The mean nearest-neighbour distance and density of crystals of space group Amm2 that contain selenium

Below, the mean nearest-neighbour distance and density of 17 crystals of space group Amm2 that contain selenium are shown. These values were obtained from PBEsol calculations in VASP. The mean atomic mass was not calculated here. It is given by the chemical formula alone.

```
crystal	mean atomic mass (u)	mean nearest-neighbour distance (Å)	density (g/cm³)
Li4TeSeO8	25.88	1.813	3.8
Be3CdSeS3	39.32	2.199	3.7
Mg3ZnSe3S	50.91	2.487	4.3
ZrTiSeS3	52.37	2.447	4.0
NbSe2F	67.46	2.231	4.2
MgZn2CdSe4	72.92	2.483	4.6
Zn4AlGaAg2Se8	75.36	2.441	5.4
GeSnSeS	75.59	2.670	5.5
Zn3HgSe2S2	77.35	2.390	5.8
Ge3Sn3TeSe3S2	83.55	2.703	5.8
Zr2HfTiSe8	86.71	2.550	5.6
ZnCd3Se4	89.81	2.541	5.6
KScHf2Se6	91.49	2.668	5.5
KHf2InSe6	98.47	2.690	5.8
NiAuSe2	103.40	2.387	8.3
ZrHf3Se8	104.87	2.650	7.6
Cd4Te3Se	113.93	2.727	5.8
```

Crystals with a higher mean atomic mass mostly have a larger mean nearest-neighbour distance as well. This is a tendency, not a strict rule. NiAuSe2 is an exception. Its mean atomic mass is higher than that of GeSnSeS (103.40 u against 75.59 u). Yet its mean nearest-neighbour distance, 2.387 Å, is smaller than that of GeSnSeS, 2.670 Å. The same kind of deviation is also seen when Zn3HgSe2S2 is compared with Mg3ZnSe3S. A higher mean atomic mass is computed for Zn3HgSe2S2 (77.35 u against 50.91 u). Even so, a smaller mean nearest-neighbour distance is computed for Zn3HgSe2S2 (2.390 Å) than for Mg3ZnSe3S (2.487 Å).